For 20 films that contain phosphorus, the surface energy, electron affinity, mean nearest-neighbour distance and minimum direct gap were calculated with r2SCAN using VASP 6.6.1, and the results are given in the table.

| crystal | crystal structure | film | surface energy (J/m²) | electron affinity (eV) | mean nearest-neighbour distance (Å) | minimum direct gap (eV) |
|---|---|---|---|---|---|---|
| B3AsP2(11-20) | P3m1 | 8.1 Å | 1.855 | 4.9 | 1.9425 | 1.028 |
| CuPN2(110) | I-42d | 7.7 Å | 1.651 | 4.1 | 1.7068 | 1.807 |
| Ga2In3P5(100) | C2 | 18.0 Å | 1.222 | 3.3 | 2.4220 | 1.528 |
| AlP(110) | zinc blende | 15.5 Å | 1.044 | 4.4 | 2.3458 | 1.969 |
| AlInP2(100) | P-4m2 | 6.0 Å | 0.917 | 4.8 | 2.4215 | 1.014 |
| Al2InP3(100) | Imm2 | 7.9 Å | 0.906 | 4.1 | 2.3649 | 2.052 |
| Al2GaIn2P5(11-20) | R3m | 6.0 Å | 0.882 | 4.8 | 2.3725 | 0.923 |
| AlInAsP(100) | Pmn2_1 | 6.1 Å | 0.831 | 4.7 | 2.4084 | 0.981 |
| Ca2PI(11-20) | R-3m | 8.6 Å | 0.770 | 2.1 | 2.8781 | 1.889 |
| AlIn2AsP2(010) | Cm | 10.3 Å | 0.739 | 4.1 | 2.4313 | 1.708 |
| GaInP2(11-20) | R3m | 8.0 Å | 0.721 | 3.9 | 2.3855 | 1.940 |
| Al3Ga3Sb2As3P(010) | Cm | 18.4 Å | 0.674 | 4.1 | 2.4489 | 1.297 |
| In4CdP4Se(11-20) | R3m | 4.2 Å | 0.525 | 3.5 | 2.4862 | 2.110 |
| In3SbAsP(100) | Imm2 | 8.9 Å | 0.515 | 4.0 | 2.6242 | 0.938 |
| Ga2PN(11-20) | R3m | 3.5 Å | 0.470 | 3.2 | 1.9608 | 2.835 |
| Ga5Sb2As2P(11-20) | R3m | 4.1 Å | 0.467 | 3.7 | 2.4308 | 1.828 |
| AlGaPN(11-20) | P3m1 | 3.5 Å | 0.404 | 3.0 | 1.9232 | 2.828 |
| In3AsPN(11-20) | P3m1 | 4.0 Å | 0.402 | 3.7 | 2.3027 | 1.877 |
| In2AsP(001) | P2_13 | 3.7 Å | 0.341 | 3.6 | 2.5198 | 2.253 |
| Cd2PCl(11-20) | P3m1 | 4.3 Å | 0.209 | 3.6 | 2.4690 | 2.595 |

Crystals with a larger minimum direct gap tend to have a smaller electron affinity. Counter to the trend, Al2InP3(100) shows an electron affinity of 4.1 eV, which is larger than the 3.3 eV found for Ga2In3P5(100), even though Al2InP3(100) has the larger minimum direct gap (2.052 eV against 1.528 eV).

The tendency is also broken by Cd2PCl(11-20) and Ca2PI(11-20). The minimum direct gap of Cd2PCl(11-20) (2.595 eV) is larger than that of Ca2PI(11-20) (1.889 eV), but the electron affinity of Cd2PCl(11-20) (3.6 eV) is larger than the 2.1 eV reported for Ca2PI(11-20). A similar minimum direct gap does not imply a similar electron affinity, as shown by Ca2PI(11-20) (1.889 eV, 2.1 eV) and In3AsPN(11-20) (1.877 eV, 3.7 eV).